Calculations with VASP 6.6.1 at the PBEsol level furnish the mean nearest-neighbour distance, surface energy and density of states near the Fermi level of the 11 films that contain titanium collected in the following table.

```
crystal          crystal structure   film  mean nearest-neighbour distance (Å)  surface energy (J/m²)  DOS within 0.2 eV of the Fermi level (states/eV per atom)
TiB(001)                      Pnma  9.1 Å                               2.0140                  3.399                                                       0.73
TiWN2(11-20)                 P-6m2  4.3 Å                               2.0325                  3.214                                                       0.78
TiNbC2(10-10)                 R-3m  3.6 Å                               2.0481                  3.132                                                       0.39
Ti2NiPtSi2(010)             P2_1/m  7.4 Å                               2.3789                  2.673                                                       0.85
TiAlRu2(110)               Heusler  4.3 Å                               2.4729                  2.614                                                       1.13
Ti2TaMo3(010)                 Cmmm  4.6 Å                               2.5658                  2.582                                                       1.42
TiSi2(100)                    Cmcm  3.5 Å                               2.4347                  2.362                                                       1.23
Ti2Ni2SiGe(010)             P2_1/m  3.7 Å                               2.3455                  2.316                                                       0.89
TiTaC2(110)                 P4/mmm  4.4 Å                               2.1350                  2.043                                                       0.36
TiAl2(100)                    Cmmm  7.8 Å                               2.7326                  1.922                                                       0.76
TiAl(110)                   P4/mmm  7.9 Å                               2.7554                  1.833                                                       1.07
```

There is a general tendency for the mean nearest-neighbour distance to be smaller in those crystals whose surface energy is higher. The tendency does not hold for TiAlRu2(110) and TiTaC2(110). Although the surface energy of TiAlRu2(110) is higher (2.614 J/m² as against 2.043 J/m²), its mean nearest-neighbour distance of 2.4729 Å is larger than the 2.1350 Å of TiTaC2(110).